### Comparing crystals of space group Pmm2 by minimum direct gaps

Using PBEsol in SIESTA 5.4.2, we calculated the minimum direct gaps of 8 crystals of space group Pmm2, and the results are collected in the table below. The structures used here come from an earlier relaxation with LDA, a different method from the one used for the values. The figure for mean atomic mass is no product of the calculations: the formula fixes it.

| crystal | mean atomic mass (u) | minimum direct gap (eV) |
|---|---|---|
| Zr3SiO8 | 36 | 2.99 |
| Zr3TiO8 | 37 | 2.88 |
| Zr3GeO8 | 40 | 2.16 |
| Zr3HfO8 | 48 | 4.15 |
| ZrHf2SiO8 | 50 | 1.82 |
| ZrHf2TiO8 | 52 | 2.35 |
| ZrHf2GeO8 | 54 | 1.16 |
| ZrHf3O8 | 63 | 4.46 |

ZrHf3O8 has the largest minimum direct gap in the table, 4.46 eV, and ZrHf2GeO8 the smallest minimum direct gap, 1.16 eV. The minimum direct gap and the mean atomic mass show no clear relation to each other here.